Calculations with PET-OMAD-S in UPET 0.3.1 provided the mean nearest-neighbour distance and density of 9 crystals of space group Imm2 that contain indium, which are presented in the following table. The mean atomic mass is determined by the formula of each crystal and is therefore independent of the calculations.

| crystal | mean atomic mass (u) | mean nearest-neighbour distance (Å) | density (g/cm³) |
|---|---|---|---|
| LuScInN3 | 62.8 | 2.265 | 8.570 |
| GaIn4As5 | 90.4 | 2.565 | 5.537 |
| BaAl2In2 | 84.2 | 2.909 | 5.399 |
| Ga2InSb2P | 88.1 | 2.486 | 5.375 |
| AlIn2Sb3 | 103.7 | 2.717 | 5.282 |
| In5Sb2P3 | 91.1 | 2.595 | 5.271 |
| Al2In3Sb4As | 96.0 | 2.683 | 5.158 |
| Ga2InAsP2 | 65.2 | 2.404 | 4.796 |
| AlIn2SbP2 | 73.4 | 2.522 | 4.617 |

BaAl2In2 shows the largest mean nearest-neighbour distance in the set, 2.909 Å, while the smallest mean nearest-neighbour distance, 2.265 Å, is found for LuScInN3. On the whole, a larger mean nearest-neighbour distance is accompanied by a higher mean atomic mass. One departure from the trend concerns BaAl2In2 and In5Sb2P3. With 2.909 Å against 2.595 Å, BaAl2In2 has the larger mean nearest-neighbour distance, but its mean atomic mass (84.2 u) is lower than that of In5Sb2P3 (91.1 u).